Calculated minimum optical phonon frequency and volume per atom for crystals that contain copper

We start from a table of 9 crystals that contain copper. The columns give the minimum optical phonon frequency and volume per atom, which were obtained from PBEsol calculations run in CP2K.

```
crystal             min. optical phonon at Γ (cm⁻¹)  volume per atom (Å³)
Ba2CuTeSe6 (I4/m)                               -38                 28.52
ZnCu2GeSe4 (I-42m)                               53                 22.03
Hf2Cu (I4/mmm)                                   75                 18.17
CuAu3 (Cu3Au type)                               90                 15.67
ZrCu2Ag (Heusler)                               138                 15.25
CuAu2 (I4/mmm)                                   78                 15.17
ZrCu2Au (Heusler)                               134                 15.03
Cu3Pt (Cu3Au type)                              143                 12.46
Cu3Pd (Cu3Au type)                              164                 12.35
```

The volume per atom ranges from 12.35 Å³ for Cu3Pd up to 28.52 Å³ for Ba2CuTeSe6. As a rule, a higher minimum optical phonon frequency tends to come with a smaller volume per atom in this table, though not in every case. Compare CuAu3 and CuAu2. CuAu3 has the higher minimum optical phonon frequency, 90 cm⁻¹ against 78 cm⁻¹. But its volume per atom, 15.67 Å³, is larger than the 15.17 Å³ of CuAu2.

Before going on, check the phonon frequencies for negative values. A negative value here means the frequency is imaginary, and that in turn means the structure is not stable in this form.